The table below lists the electronic permittivity and static permittivity of 11 crystals of space group Cmmm. All values were calculated with PBEsol in VASP 6.6.1.

\begin{tabular}{lrr}
\hline
crystal & electronic relative permittivity & static relative permittivity \\
\hline
ScTaO4 & 5.35 & 120 \\
Hf3TiO8 & 5.42 & 49 \\
La4TeSO4 & 6.39 & 41 \\
Hf3SiO8 & 4.60 & 34 \\
ZrGe3O8 & 4.75 & 34 \\
TiGe2SnO8 & 5.21 & 23 \\
Mg7ZnS8 & 5.91 & 19 \\
ZrGe2SnO8 & 4.73 & 18 \\
HfGe2SnO8 & 4.61 & 16 \\
ZnCdF4 & 2.62 & 8 \\
Mg3CdF8 & 2.16 & 6 \\
\hline
\end{tabular}

At the upper end of the electronic permittivity values is La4TeSO4, with 6.39. At the lower end is Mg3CdF8, with 2.16. The static permittivity and the electronic permittivity mostly move in the same direction. A crystal with a higher static permittivity usually also has a higher electronic permittivity. Compare Hf3SiO8 and Mg7ZnS8: the static permittivity is higher for Hf3SiO8 (34 as opposed to 19), yet the electronic permittivity of Hf3SiO8 is lower, at 4.60 against 5.91. For TiGe2SnO8 5.21, ZrGe2SnO8 4.73, HfGe2SnO8 4.61, where a single element moves down its group, the electronic permittivity goes down at each step. Taking the 8 crystals that contain oxygen as one group, their mean electronic permittivity is 5.13. The remaining crystals have a mean of 3.56.